### The formation energies of crystals of space group P3m1, as calculated

For 9 crystals of space group P3m1, I calculated the formation energies with RPA@r2SCAN in VASP 6.6.1, and the results are in the table below. All structures had been relaxed beforehand with r2SCAN. The mean atomic mass in the table is not a calculated result. It follows directly from the formula. One caveat: calculations like these can't show that every crystal here can be made, and some exist only on paper.

| crystal | formation energy (eV/atom) | mean atomic mass (u) |
|---|---|---|
| TaNb2WC2 | −0.4973 | 96 |
| MgCd2Se2S | −0.9867 | 73 |
| AlGaSbP | −0.4179 | 62 |
| GaAlAs2 | −0.5383 | 62 |
| HfNbAlN3 | −1.3327 | 57 |
| GaB2As3 | −0.0541 | 53 |
| WMoSi2C4 | 0.2053 | 48 |
| TiCdN2 | −0.6042 | 47 |
| Nb2V2CN3 | −0.8210 | 43 |

I can't see any clear relation between the mean atomic mass and the formation energy in this table. WMoSi2C4 has the highest formation energy in the table, at 0.2053 eV/atom, and HfNbAlN3 the lowest, at −1.3327 eV/atom.